## Mean nearest-neighbour distance and density of crystals of three elements

For 13 crystals of three elements, mean nearest-neighbour distance and density were calculated with LDA, using GPAW. The table gives the results. The mean atomic mass is not a calculated result. It follows from the formula.

| crystal | mean nearest-neighbour distance (Å) | mean atomic mass (u) | density (g/cm³) |
|---|---|---|---|
| Al3GaO6 (Cm) | 1.79 | 24.67 | 4.3 |
| HfPbH6 (C2/m) | 2.03 | 48.97 | 9.9 |
| BaTiO3 (Amm2) | 2.07 | 46.64 | 6.3 |
| ZrClF (P6_3/mmc) | 2.19 | 48.56 | 3.8 |
| ScAg3C (Pm-3m) | 2.30 | 76.12 | 8.2 |
| Ti3NiSi8 (Pm-3m) | 2.32 | 35.58 | 3.7 |
| GePb3C2 (P3m1) | 2.40 | 119.71 | 9.4 |
| ZnCdSe2 (R3m) | 2.46 | 83.93 | 5.8 |
| TiSiGe (C2/c) | 2.54 | 49.53 | 5.7 |
| MgZn2Te3 (P3m1) | 2.61 | 89.64 | 5.2 |
| PbSnS2 (P4/nmm) | 2.84 | 97.51 | 6.8 |
| Ca2AsBr (R-3m) | 2.90 | 58.75 | 3.7 |
| GeSb2Te4 (I-4m2) | 2.94 | 118.08 | 6.6 |

As a rule, where the mean atomic mass is higher, the mean nearest-neighbour distance is larger too. The tendency does not always hold. For GePb3C2, the mean atomic mass is higher than for Ca2AsBr (119.71 u against 58.75 u), and still its mean nearest-neighbour distance is smaller (2.40 Å against 2.90 Å). GeSb2Te4 has the largest mean nearest-neighbour distance in the table, 2.94 Å. Al3GaO6 has the smallest, 1.79 Å.